# Calculated band gaps of crystals of space group R-3m

VASP calculations with HSE03 gave the band gaps of the 6 crystals of space group R-3m tabulated below. Structures had been relaxed with PBE+D3(BJ) before these calculations. Mean atomic masses follow from the formulas, not from the calculations.

<table>
<tr><th>crystal</th><th>mean atomic mass (u)</th><th>band gap (eV)</th></tr>
<tr><td>CdCl2</td><td>61</td><td>4.6</td></tr>
<tr><td>CdBr2</td><td>91</td><td>3.7</td></tr>
<tr><td>CdI2</td><td>122</td><td>2.8</td></tr>
<tr><td>HfIN</td><td>106</td><td>1.6</td></tr>
<tr><td>Bi2Se3</td><td>131</td><td>0.5</td></tr>
<tr><td>Bi2Te3</td><td>160</td><td>0.5</td></tr>
</table>

In the series CdCl2 4.6 eV, CdBr2 3.7 eV, CdI2 2.8 eV, one element moves down its group and the band gap falls at each step. Crystals with a higher mean atomic mass mostly have a smaller band gap.

Against this, CdI2 has a higher mean atomic mass than HfIN (122 u against 106 u) but a larger band gap (2.8 eV against 1.6 eV). Averaged over the 3 crystals that contain cadmium, the band gap is 3.7 eV. Over the others it is 0.9 eV.